Computed maximum atomic spin moment, maximum gap near the Fermi level, change in volume per atom and substitution energy, platinum-doped crystals

For each of 7 platinum-doped crystals, the file records the maximum atomic spin moment, maximum gap near the Fermi level, change in volume per atom and substitution energy as calculated with r2SCAN using the unnamed code.

```
crystal  crystal structure                      defect  max. spin moment of an atom (μB)  max. gap near the Fermi level (eV)  change in volume (%)  substitution energy (eV)
CuPN2                I-42d  Pt-doped, cell of 32 atoms                             0.511                                 0.9                 1.881                     2.783
ZnS            zinc blende  Pt-doped, cell of 32 atoms                             0.855                                 1.4                 0.354                     3.426
BiFeO3                 R3c  Pt-doped, cell of 40 atoms                             3.881                                 1.2                 0.725                     3.948
Ni2SiO4             spinel  Pt-doped, cell of 28 atoms                             1.694                                 0.8                 3.701                     4.370
MgSe           zinc blende  Pt-doped, cell of 54 atoms                             0.926                                 1.5                −0.301                     4.617
ZnO               wurtzite  Pt-doped, cell of 36 atoms                             1.050                                 0.6                 1.088                     5.312
LiNbO3                 R3c  Pt-doped, cell of 70 atoms                             0.737                                 1.0                 1.367                     7.212
```

The highest substitution energy in the table belongs to Pt-doped LiNbO3 (7.212 eV), and the lowest to Pt-doped CuPN2 (2.783 eV). Sorting by substitution energy does not bring the values of maximum gap near the Fermi level into any recognisable order.

Every defect in this data set is neutral, and the energies assume that atoms are exchanged with the pure elements.